For 9 crystals that contain zinc, the Fermi velocity and density of states near the Fermi level below were calculated with r2SCAN in VASP 6.6.1. Before these calculations, the crystal structures were relaxed with PBEsol. The mean atomic mass needs no calculation of the crystal. The formula gives it.

| crystal | structure | mean Fermi velocity (×10⁵ m/s) | DOS within 0.2 eV of the Fermi level (states/eV per atom) | mean atomic mass (u) |
|---|---|---|---|---|
| Hf3Zn | Pmm2 | 2.3 | 0.7 | 150 |
| TiZn2Ni | P4/mmm | 3.6 | 0.8 | 59 |
| TiZn | R-3m | 3.8 | 0.6 | 57 |
| VZn3 | Cu3Au type | 3.9 | 0.5 | 62 |
| ZnNiSn2 | P-3m1 | 9.4 | 0.4 | 90 |
| MgZnAgSn | F-43m | 10.9 | 0.4 | 79 |
| Mg2ZnPd | P4/mmm | 11.1 | 0.3 | 55 |
| MgZnAg2 | Heusler | 14.2 | 0.2 | 76 |
| ZnGa3 | Cu3Au type | 16.5 | 0.3 | 69 |

As a tendency, the Fermi velocity is lower where the density of states near the Fermi level is higher. TiZn2Ni and Hf3Zn go against it. Although the density of states near the Fermi level of TiZn2Ni (0.8 states/eV per atom) is higher than that of Hf3Zn (0.7 states/eV per atom), its Fermi velocity (3.6 ×10⁵ m/s) is higher than the 2.3 ×10⁵ m/s of Hf3Zn. The 3 crystals that contain magnesium have a mean Fermi velocity of 12.1 ×10⁵ m/s, the others one of 6.6 ×10⁵ m/s.